# Computed lattice parameter a and net spin moment per atom across crystals of space group P-6m2

The table lists the lattice parameter a and net spin moment per atom of 10 crystals of space group P-6m2, calculated with rev-vdW-DF2 in VASP 6.6.1.

| crystal | a (Å) | net moment per atom (μB) |
|---|---|---|
| CrPCl | 3.470 | 0.767 |
| ZrVSe4 | 3.519 | 0.147 |
| V2WMoS8 | 3.165 | 0.117 |
| VReTe2Se2 | 3.480 | 0.136 |
| NbMnSe4 | 3.407 | 0.370 |
| NbReS4 | 3.283 | 0.000 |
| V2WMoO8 | 2.788 | 0.096 |
| V2WMoTe8 | 3.559 | 0.142 |
| V2WMoSe8 | 3.311 | 0.141 |
| VMoS4 | 3.164 | 0.122 |

Of all entries, CrPCl has the largest net spin moment per atom, 0.767 μB, and NbReS4 the smallest, 0.000 μB. Crystals with a larger lattice parameter a mostly have a larger net spin moment per atom as well, though not without exception.

The tendency does not hold for V2WMoTe8 and CrPCl. With 3.559 Å against 3.470 Å, V2WMoTe8 leads in lattice parameter a, while its net spin moment per atom of 0.142 μB is smaller than the 0.767 μB of CrPCl. A further exception is VReTe2Se2, which has a larger lattice parameter a than NbMnSe4 (3.480 Å against 3.407 Å) but a smaller net spin moment per atom (0.136 μB against 0.370 μB). For the 7 crystals that contain vanadium, the mean net spin moment per atom comes to 0.129 μB. The remaining crystals average 0.379 μB.